Films with (110) faces: work function and density of states near the Fermi level

This entry collects 11 films with (110) faces. For each one I list the work function and density of states near the Fermi level, calculated in CP2K at the PBE level. Before these runs, the structures were relaxed with PBEsol.

```
crystal	crystal structure	film	work function (eV)	DOS within 0.2 eV of the Fermi level (states/eV per atom)
HfTi2N3(110)	I4/mmm	6.5 Å	2.49	0.4
Hf2CN(110)	P4/mmm	9.1 Å	3.05	0.2
LiAg2Sn(110)	Heusler	4.6 Å	3.86	0.3
MnCoSb4(110)	P2/m	5.7 Å	4.29	0.4
Mg5Rh3Ir2(110)	–	11 Å, Ir at the surface	4.40	1.0
SnSb(110)	rock salt	8.6 Å	4.68	0.6
TaW3(110)	Fm-3m	6.7 Å	4.81	1.0
RuO2(110)	Pa-3	6.8 Å	4.82	0.6
AlCo(110)	–	10 Å, Al at the surface	4.95	0.6
CuIr(110)	P4/mmm	15.0 Å	5.21	1.6
PtRh(110)	P4/mmm	3.8 Å	5.58	1.8
```

The density of states near the Fermi level and the work function tend to rise together in this table, although a few rows break the pattern. Compare Mg5Rh3Ir2(110) and RuO2(110). The density of states near the Fermi level of Mg5Rh3Ir2(110) is higher (1.0 states/eV per atom against 0.6 states/eV per atom), and still its work function is smaller (4.40 eV against 4.82 eV). The density of states near the Fermi level of PtRh(110), 1.8 states/eV per atom, is the highest density of states near the Fermi level here, while that of Hf2CN(110), 0.2 states/eV per atom, is the lowest density of states near the Fermi level.